**Results for crystals that contain lead, minimum direct gaps**

For 10 crystals that contain lead, minimum direct gaps were computed with B3LYP, using PySCF, and are collected below. The geometries used here come from an earlier relaxation with PBEsol. For reference, the mean atomic mass is read off the formula rather than calculated.

```json
[
  {"crystal": "SnPbO3", "structure": "Amm2", "minimum direct gap (eV)": 3.963, "mean atomic mass (u)": 74.8},
  {"crystal": "PbTiO3", "structure": "Amm2", "minimum direct gap (eV)": 3.931, "mean atomic mass (u)": 60.6},
  {"crystal": "SnPbO3", "structure": "P4mm", "minimum direct gap (eV)": 3.886, "mean atomic mass (u)": 74.8},
  {"crystal": "PbTiO3", "structure": "P4mm", "minimum direct gap (eV)": 3.806, "mean atomic mass (u)": 60.6},
  {"crystal": "Ba3PbS4", "structure": "Pm-3m", "minimum direct gap (eV)": 2.842, "mean atomic mass (u)": 93.4},
  {"crystal": "CdPbTe2", "structure": "R3m", "minimum direct gap (eV)": 2.399, "mean atomic mass (u)": 143.7},
  {"crystal": "Pb4Te2SeS", "structure": "R3m", "minimum direct gap (eV)": 2.199, "mean atomic mass (u)": 149.4},
  {"crystal": "PbTe", "structure": "rock salt", "minimum direct gap (eV)": 1.627, "mean atomic mass (u)": 167.4},
  {"crystal": "Pb4SeS3", "structure": "Pm", "minimum direct gap (eV)": 1.365, "mean atomic mass (u)": 125.5},
  {"crystal": "PbSe", "structure": "rock salt", "minimum direct gap (eV)": 1.123, "mean atomic mass (u)": 143.1}
]
```

As a rule, though with exceptions, the minimum direct gap is smaller in crystals whose mean atomic mass is higher. An exception is SnPbO3 (Amm2) against PbTiO3 (P4mm). Its mean atomic mass is higher (74.8 u against 60.6 u), yet its minimum direct gap is larger (3.963 eV against 3.806 eV). Also off the trend are CdPbTe2 and Pb4SeS3. The mean atomic mass of CdPbTe2 is higher (143.7 u against 125.5 u), while its minimum direct gap is larger than that of Pb4SeS3 (2.399 eV against 1.365 eV). Those that contain oxygen, 4 in number, average a minimum direct gap of 3.897 eV. For the other crystals the mean is 1.926 eV.